We take 10 crystals of space group I4/mmm and compare their formation energy and maximum atomic spin moment, calculated with PBE+U using VASP. The mean atomic mass column comes from the formula alone, not from the calculations.

| crystal | formation energy (eV/atom) | max. spin moment of an atom (μB) | mean atomic mass (u) |
|---|---|---|---|
| GdMn8Fe4 | 0.03 | 6.99 | 63 |
| Eu6Zr2Hf3S16 | −1.99 | 6.74 | 79 |
| Cs2RbMn2F7 | −3.01 | 4.66 | 50 |
| K2LiMnF6 | −3.03 | 3.81 | 25 |
| Ba3Cr2O6 | −2.69 | 2.92 | 56 |
| La2Cr3Cu2O10 | −2.25 | 2.82 | 42 |
| Sr2CoAu2O6 | −1.55 | 2.39 | 66 |
| CaV2F8 | −3.39 | 1.93 | 27 |
| BaV2Ag2O7 | −1.91 | 0.00 | 47 |
| K2SrV2O7 | −2.50 | 0.00 | 32 |

Crystals with a higher mean atomic mass tend to have a higher formation energy as well, though not in every case. Compare Eu6Zr2Hf3S16 and GdMn8Fe4. The mean atomic mass of Eu6Zr2Hf3S16 is higher (79 u against 63 u), but its formation energy is lower (−1.99 eV/atom against 0.03 eV/atom). GdMn8Fe4 has the highest formation energy in the table, 0.03 eV/atom, while CaV2F8 has the lowest, −3.39 eV/atom.

Calculations like these do not tell us whether all of these crystals can actually be made. Some of them exist only on paper.